### Survey of change in volume per atom and maximum gap near the Fermi level across point defects in crystals that contain phosphorus

The change in volume per atom and maximum gap near the Fermi level tabulated here were calculated for 11 point defects in crystals that contain phosphorus. The calculations used PBE+D3(BJ) and were run in CP2K.

| crystal | crystal structure | defect | change in volume (%) | max. gap near the Fermi level (eV) |
|---|---|---|---|---|
| Al4AsP3 | R3m | S-doped, cell of 32 atoms | −1.312 | 1.43 |
| GaIn3AsP3 | Pmm2 | 8.33% Cd | −0.297 | 0.35 |
| GaP | zinc blende | 6.25% Ge | 0.876 | 1.08 |
| AlInP2 | R3m | 14.3% Sn | 2.366 | 1.07 |
| AlP | zinc blende | Cd-doped, cell of 32 atoms | 1.307 | 1.58 |
| Al3AsP2 | C222 | 12.5% Se | 0.555 | 1.26 |
| GaIn2AsP2 | P3m1 | Zn-doped, cell of 24 atoms | −0.355 | 0.42 |
| Ga2In3As2P3 | Cm | S-doped, cell of 30 atoms | 1.352 | 0.23 |
| In4AsP3 | Amm2 | S-doped, cell of 32 atoms | 0.329 | 0.23 |
| Al2SbP | P-4m2 | Sn-doped, cell of 32 atoms | 0.091 | 0.21 |
| AlInAsP | Pmm2 | 25% S, −1.5% biaxial strain in the (001) plane | 0.887 | 0.47 |

Of the crystals listed, Cd-doped AlP has the largest maximum gap near the Fermi level, at 1.58 eV, and Sn-doped Al2SbP the smallest maximum gap near the Fermi level, at 0.21 eV. The change in volume per atom and the maximum gap near the Fermi level do not appear to be related in any consistent way here.